## Band gaps: values for crystals of three elements

Listed here are 10 crystals of three elements with their band gaps. The values were calculated with PBE, using ABINIT. All structures used here had first been relaxed with PBEsol. The mean atomic mass requires no calculation beyond the formula itself.

| crystal | structure | band gap (eV) | mean atomic mass (u) |
|---|---|---|---|
| NaNO3 | R-3c | 3.04 | 17.00 |
| Al5GaN6 | Pm | 3.23 | 24.06 |
| RbNbSe3 | Amm2 | 0.00 | 83.06 |
| NbW2Si6 | Fmmm | 0.00 | 69.90 |
| CdCO3 | R-3c | 2.94 | 34.48 |
| Y3GaN4 | P-43m | 0.45 | 49.06 |
| YVO4 | I4_1/amd | 2.97 | 33.97 |
| Si3GeO8 | Immm | 3.86 | 23.74 |
| Sr2SbCl | P3m1 | 1.27 | 83.11 |
| ScAlN2 | P-3m1 | 0.32 | 24.99 |

- The 4 crystals that contain oxygen have a mean band gap of 3.20 eV, against 0.88 eV for the others.
- There is a general tendency for the mean atomic mass to be lower in crystals with a larger band gap.
- The tendency does not hold for CdCO3 and ScAlN2. With a band gap of 2.94 eV, CdCO3 exceeds ScAlN2 (0.32 eV), while its mean atomic mass of 34.48 u is higher than the 24.99 u of ScAlN2.
- Sr2SbCl and NbW2Si6 also depart from the tendency: Sr2SbCl has the larger band gap (1.27 eV against 0.00 eV), yet its mean atomic mass of 83.11 u is higher than the 69.90 u of NbW2Si6.

Band gaps calculated with PBE are usually smaller than measured ones.